The following table gives effective electron mass, effective hole mass and band gap for 19 crystals that contain sulfur, as calculated by VASP at the mBJ level. Input structures: relaxed with r2SCAN.

| crystal | structure | electron mass (mₑ) | hole mass (mₑ) | band gap (eV) |
|---|---|---|---|---|
| Cd4Te2SeS | P3m1 | 0.18 | 0.4 | 1.34 |
| Ag4SeSO8 | F222 | 0.56 | 2.9 | 2.67 |
| CaWS4 | I4_1/a | 1.08 | 1.5 | 1.39 |
| InTl3S4 | I422 | 0.36 | 0.7 | 0.65 |
| CdCS3 | R-3c | 0.67 | 1.1 | 1.59 |
| Sc2ZnS4 | spinel | 0.42 | 0.6 | 1.68 |
| Ca3SiS | Imma | 0.81 | 1.1 | 0.98 |
| InTlS2 | I222 | 0.50 | 0.6 | 0.99 |
| CdHgS2 | R3m | 0.17 | 0.4 | 1.37 |
| MgSc4ZnS8 | F-43m | 0.53 | 0.7 | 2.07 |
| Zn3CdTeSeS2 | Cm | 0.24 | 0.4 | 1.75 |
| ZnS | wurtzite | 0.27 | 0.6 | 3.84 |
| MgPb4Se2S3 | Cm | 0.29 | 0.3 | 1.33 |
| CaAg2SiS4 | I222 | 0.38 | 0.5 | 1.60 |
| Zn3CdHg2Se3S3 | Cm | 0.17 | 0.4 | 1.31 |
| Na2Bi2S3O | Imm2 | 0.45 | 0.4 | 0.63 |
| ZnCd2HgS4 | Pc | 0.23 | 0.5 | 2.00 |
| Zn2Pb3Se2S3 | Cm | 0.55 | 1.0 | 1.85 |
| HgS | wurtzite | 0.09 | 0.3 | 0.71 |

A larger effective electron mass mostly goes with a larger effective hole mass. One exception: effective electron mass is 0.45 mₑ for Na2Bi2S3O and 0.27 mₑ for ZnS, while effective hole mass is 0.4 mₑ for Na2Bi2S3O and 0.6 mₑ for ZnS, so the effective hole mass of Na2Bi2S3O is smaller despite its larger effective electron mass.